Calculated effective electron mass and minimum direct gap of sheets that contain tellurium

The effective electron mass and minimum direct gap shown here for 8 sheets that contain tellurium were not measured but calculated, with LDA as implemented in CP2K. These calculations were performed on structures relaxed in advance with r2SCAN+D3(BJ).

```json
[
  {"crystal": "BiSb5Te9", "form": "2 layers", "electron mass (mₑ)": 0.084, "minimum direct gap (eV)": 0.507},
  {"crystal": "Bi3SbTe6", "form": "2 layers", "electron mass (mₑ)": 0.080, "minimum direct gap (eV)": 0.574},
  {"crystal": "Ga2TeSe", "form": "2 layers", "electron mass (mₑ)": 0.135, "minimum direct gap (eV)": 0.851},
  {"crystal": "In4TeSeS2", "form": "single layer", "electron mass (mₑ)": 0.194, "minimum direct gap (eV)": 1.062},
  {"crystal": "Bi2Te3", "form": "single layer", "electron mass (mₑ)": 0.086, "minimum direct gap (eV)": 1.224},
  {"crystal": "GaTe", "form": "2 layers", "electron mass (mₑ)": 0.243, "minimum direct gap (eV)": 1.312},
  {"crystal": "GeBiTe3", "form": "single layer", "electron mass (mₑ)": 0.107, "minimum direct gap (eV)": 1.316},
  {"crystal": "MoTeS", "form": "single layer", "electron mass (mₑ)": 0.662, "minimum direct gap (eV)": 1.452}
]
```

- The effective electron mass and the minimum direct gap tended to rise together: where the effective electron mass was larger, the minimum direct gap was usually larger as well.
- This did not hold for Ga2TeSe and Bi2Te3. The effective electron mass of Ga2TeSe, 0.135 mₑ, exceeded that of Bi2Te3, 0.086 mₑ, but the minimum direct gap of Ga2TeSe was smaller, at 0.851 eV against 1.224 eV.
- The tendency was also broken by In4TeSeS2, whose effective electron mass of 0.194 mₑ was larger than the 0.107 mₑ of GeBiTe3, even though its minimum direct gap was smaller, at 1.062 eV compared with 1.316 eV for GeBiTe3.